Survey of effective hole mass, lattice parameter a and band gap across crystals with the zinc-blende structure

This section reports calculated effective hole mass, lattice parameter a and band gap for 7 crystals with the zinc-blende structure. All values come from r2SCAN+D4 calculations carried out in VASP 6.6.1.

\begin{tabular}{lrrr}
\hline
crystal & hole mass (mₑ) & a (Å) & band gap (eV) \\
\hline
CdTe & 0.208 & 6.5300 & 1.20 \\
GaSb & 0.064 & 6.1080 & 0.49 \\
AlP & 0.368 & 5.4558 & 1.91 \\
GaN & 0.383 & 4.4911 & 2.19 \\
AlSb & 0.202 & 6.1627 & 1.48 \\
BSb & 0.196 & 5.2388 & 0.85 \\
BP & 0.267 & 4.5161 & 1.42 \\
\hline
\end{tabular}

As a rule, though not without exceptions, the crystals with a larger band gap are also those with a larger effective hole mass. One departure from the trend involves AlSb and CdTe. The band gap is 1.48 eV for AlSb and 1.20 eV for CdTe, whereas the effective hole mass is 0.202 mₑ and 0.208 mₑ respectively, so the effective hole mass of AlSb is smaller despite its larger band gap. Along the series BSb 0.196 mₑ, AlSb 0.202 mₑ, GaSb 0.064 mₑ, in which a single element is replaced by the one below it in the same group, the effective hole mass neither rises nor falls consistently.